**Single layers, with electron affinity and band gap**

Below are 13 single layers, each with its electron affinity and band gap as calculated with HSE06@PBE in GPAW. Before these calculations, the structures had been relaxed with r2SCAN.

<table>
<tr><th>crystal</th><th>electron affinity (eV)</th><th>band gap (eV)</th></tr>
<tr><td>ZnCl2</td><td>2.768</td><td>6.096</td></tr>
<tr><td>ZnSiCl6</td><td>3.219</td><td>5.341</td></tr>
<tr><td>CdCl2</td><td>3.664</td><td>5.288</td></tr>
<tr><td>HgCl2</td><td>4.827</td><td>3.818</td></tr>
<tr><td>Ga2InSe2S</td><td>3.719</td><td>2.582</td></tr>
<tr><td>Ga8Te2Se5S</td><td>3.523</td><td>2.547</td></tr>
<tr><td>Al4GaInTe3Se3</td><td>3.416</td><td>2.512</td></tr>
<tr><td>InTe</td><td>3.695</td><td>2.066</td></tr>
<tr><td>GaIn5Te6</td><td>3.738</td><td>1.978</td></tr>
<tr><td>Sb</td><td>3.380</td><td>1.740</td></tr>
<tr><td>Tl2Se</td><td>2.966</td><td>1.634</td></tr>
<tr><td>BiSbSe3</td><td>4.779</td><td>1.119</td></tr>
<tr><td>Bi</td><td>3.381</td><td>1.025</td></tr>
</table>

The electron affinity ranges from 2.768 eV for ZnCl2 up to 4.827 eV for HgCl2. The band gap and the electron affinity vary here without any clear connection.